**Crystals of space group Pbam that contain oxygen: calculated band gap and formation energy**

This screening covered 7 crystals of space group Pbam that contain oxygen. Their band gap and formation energy were computed with PBE in SIESTA and are collected in the table. The mean atomic mass column needs no calculation, since it is fixed by the formula of each crystal.

| crystal | band gap (eV) | formation energy (eV/atom) | mean atomic mass (u) |
|---|---|---|---|
| Sr2HfO4 | 3.408 | -3.270 | 59.7 |
| Sr2ZrO4 | 3.527 | -3.244 | 47.2 |
| BaTa2O6 | 2.822 | -3.079 | 66.1 |
| Ca2SnO4 | 2.499 | -2.539 | 37.6 |
| Ba2SnO4 | 1.820 | -2.384 | 65.3 |
| Ca2PbO4 | 1.301 | -2.211 | 50.2 |
| Ba2PbO4 | 0.946 | -2.113 | 78.0 |

The highest formation energy in the table, -2.113 eV/atom, is found for Ba2PbO4. At the other end, Sr2HfO4 has the lowest formation energy, -3.270 eV/atom. In this set, a higher formation energy generally comes with a smaller band gap, although the relation is not strict. Compare Sr2ZrO4 and Sr2HfO4. The formation energy of Sr2ZrO4 (-3.244 eV/atom) is higher than that of Sr2HfO4 (-3.270 eV/atom), but the band gap of Sr2ZrO4 (3.527 eV) is larger than that of Sr2HfO4 (3.408 eV).